Minimum direct gap and effective electron mass across crystals that contain cadmium

The minimum direct gap and effective electron mass of 7 crystals that contain cadmium were calculated with MS2 in VASP 6.6.1 and are gathered in the table that follows. Before these calculations, each structure was relaxed with r2SCAN.

```
crystal,structure,minimum direct gap (eV),electron mass (mₑ)
MgAl2Ga2CdO8,Imm2,3.06,0.29
Cs2Cd2Br3Cl3,Pmm2,1.56,0.22
K4CdP2,R-3m,1.25,0.29
MgCd6Te6Se,Cm,1.09,0.10
ZnCd6Te6Se,Cm,0.91,0.08
Cd6Te4SeS,C222,0.82,0.08
Cd6HgTe6Se,Cm,0.59,0.06
```

On the whole, the effective electron mass follows the minimum direct gap. Where the minimum direct gap is larger, the effective electron mass is usually larger too. Among the crystals that break the pattern are Cs2Cd2Br3Cl3 and K4CdP2, where a larger minimum direct gap for Cs2Cd2Br3Cl3 (1.56 eV against 1.25 eV) goes with a smaller effective electron mass (0.22 mₑ against 0.29 mₑ).